**Results for crystals of two elements: elastic constant C13, elastic constant C11 and volume per atom**

For 12 crystals of two elements, the elastic constant C13, elastic constant C11 and volume per atom come from calculations with PET-OMat-S in UPET 0.3.1. The table collects them.

\begin{tabular}{lrrrr}
\hline
crystal & structure & C13 (GPa) & C11 (GPa) & volume per atom (Å³) \\
\hline
HgTe & P3\_221 & 8.81 & 20.63 & 33.80 \\
Pb3C & P-4m2 & 31.85 & 73.38 & 28.59 \\
In2Fe3 & R-3m & 39.56 & 154.60 & 16.07 \\
HfFe3 & R-3m & 73.32 & 69.34 & 13.65 \\
Co3Pd & P-3m1 & 103.79 & 299.89 & 12.15 \\
Pd3Ge2 & P-6m2 & 104.42 & 157.68 & 16.95 \\
CoNi3 & P4/mmm & 159.76 & 155.54 & 10.92 \\
WMo3 & P4/mmm & 161.61 & 415.82 & 15.88 \\
Fe4Pd & I4/mmm & 162.15 & 212.51 & 12.65 \\
Ta2Nb3 & R-3m & 166.16 & 196.86 & 18.29 \\
NiRu2 & P-62m & 173.36 & 419.25 & 12.88 \\
WSi & WC type & 201.59 & 246.69 & 14.90 \\
\hline
\end{tabular}

The elastic constant C13 is highest for WSi (201.59 GPa) and lowest for HgTe (8.81 GPa). Crystals with a higher elastic constant C11 mostly have a higher elastic constant C13 as well. Co3Pd and Ta2Nb3 break the tendency. With 299.89 GPa, Co3Pd has a higher elastic constant C11 than Ta2Nb3, which has 196.86 GPa. Yet the elastic constant C13 of Co3Pd, 103.79 GPa, is lower than that of Ta2Nb3, 166.16 GPa. WMo3 and WSi form one more exception. The elastic constant C11 is higher for WMo3 (415.82 GPa) than for WSi (246.69 GPa). The elastic constant C13, however, is lower for WMo3. It is 161.61 GPa, compared with 201.59 GPa for WSi. The elastic constant C11 of In2Fe3 is 154.60 GPa, close to the 155.54 GPa of CoNi3. The elastic constant C13, however, is 39.56 GPa for In2Fe3 and 159.76 GPa for CoNi3.